The table lists 10 crystals of space group I4mm. For each crystal it gives the minimum optical phonon frequency, volume per atom, density and maximum zone-centre phonon frequency without LO shift. All values were calculated with MACE-MPA-0 in MACE.

| crystal | min. optical phonon at Γ (cm⁻¹) | volume per atom (Å³) | density (g/cm³) | max. phonon at Γ, no LO shift (cm⁻¹) |
|---|---|---|---|---|
| ZrAlMoN3 | −29.50 | 10.57 | 6.706 | 538 |
| Hf3TiCN3 | 132.19 | 11.34 | 11.664 | 554 |
| SrCuSnO4 | −120.97 | 12.97 | 6.108 | 587 |
| LaYMgO4 | −98.87 | 13.10 | 5.723 | 732 |
| Ca3HfTiO7 | −144.88 | 13.30 | 4.772 | 764 |
| BaZr2PbO6 | −38.52 | 15.34 | 6.744 | 757 |
| ZrWO5 | −147.40 | 20.09 | 4.193 | 907 |
| BaGaNi2Si | 44.49 | 20.55 | 5.698 | 327 |
| ScGaInSb3 | 29.20 | 27.50 | 5.985 | 217 |
| SrPI | 45.37 | 33.49 | 4.058 | 402 |

- The largest volume per atom belongs to SrPI, with 33.49 Å³. The smallest belongs to ZrAlMoN3, with 10.57 Å³.
- The volume per atom mostly falls as the density grows. A few crystals may break this pattern.
- ScGaInSb3 and Ca3HfTiO7 go against this tendency. ScGaInSb3 has the higher density, 5.985 g/cm³ against 4.772 g/cm³. Yet its volume per atom is larger, 27.50 Å³ against 13.30 Å³.
- Compare ScGaInSb3 with Ca3HfTiO7. The atoms of ScGaInSb3 have a mean mass of 99.1 u. Those of Ca3HfTiO7 have 38.2 u. This difference more than makes up for the larger volume per atom of ScGaInSb3. It is the reason ScGaInSb3 is denser.

In the phonon table, imaginary frequencies appear with a minus sign. Where one appears, the structure is not stable in this form.